The table below lists the mean nearest-neighbour distance and band gap I have calculated so far for 14 crystals that contain cadmium, using PBE+D3 in CP2K.

| crystal | structure | mean nearest-neighbour distance (Å) | band gap (eV) |
|---|---|---|---|
| Cd4SbBr2N | I-4m2 | 2.612 | 0.000 |
| ZnCdSe2 | P-4m2 | 2.520 | 0.783 |
| CdHgPF | P-6m2 | 2.493 | 0.000 |
| ZnCdSn2O6 | R3 | 2.085 | 0.945 |
| Cd2SeS | R-3m | 2.772 | 0.000 |
| SrCdSi3 | I4mm | 2.677 | 0.000 |
| MgCd5O6 | Cm | 2.150 | 0.151 |
| Cd2SeS | P-4m2 | 2.579 | 0.760 |
| ZnCdTe2 | P-4m2 | 2.713 | 0.887 |
| Mg2CdP2 | P-4m2 | 2.611 | 0.000 |
| ZnCdC2O6 | R-3 | 1.488 | 3.140 |
| CdPbS2 | R-3m | 2.815 | 0.846 |
| CdSnN2 | P-4m2 | 2.153 | 0.000 |
| MgCd2Se3 | I-4m2 | 2.622 | 1.107 |

Of the crystals in the table, CdPbS2 has the largest mean nearest-neighbour distance (2.815 Å) and ZnCdC2O6 the smallest mean nearest-neighbour distance (1.488 Å). As far as these results go, there is no clear link between mean nearest-neighbour distance and band gap.